## Crystals of two elements: density of states near the Fermi level, bulk modulus and Fermi velocity

Calculated with PW91 in GPAW, the density of states near the Fermi level, bulk modulus and Fermi velocity of 7 crystals of two elements are listed here.

| crystal | DOS within 0.2 eV of the Fermi level (states/eV per atom) | bulk modulus (GPa) | mean Fermi velocity (×10⁵ m/s) |
|---|---|---|---|
| NiMo3 (Cu3Au type) | 0.86 | 239.8 | 5.036 |
| YPt3 (Cu3Au type) | 0.69 | 169.6 | 4.009 |
| YSe (rock salt) | 0.52 | 79.8 | 8.123 |
| Li3In (Fm-3m) | 0.41 | 25.4 | 8.356 |
| Li3Pb (Fm-3m) | 0.33 | 26.2 | 8.175 |
| LiAl3 (Cu3Au type) | 0.33 | 62.3 | 11.577 |
| NiSi2 (fluorite) | 0.30 | 142.5 | 6.905 |

NiMo3 has the highest bulk modulus in the table, 239.8 GPa. The lowest belongs to Li3In, with 25.4 GPa. Bulk modulus and Fermi velocity tend to move in opposite directions in this table. NiMo3 and YPt3 go against this tendency. The bulk modulus of NiMo3 is 239.8 GPa and that of YPt3 is 169.6 GPa, but the Fermi velocity of NiMo3, 5.036 ×10⁵ m/s, is higher than that of YPt3, 4.009 ×10⁵ m/s. For the 3 crystals that contain lithium, the bulk modulus averages 38.0 GPa. The remaining crystals average 157.9 GPa.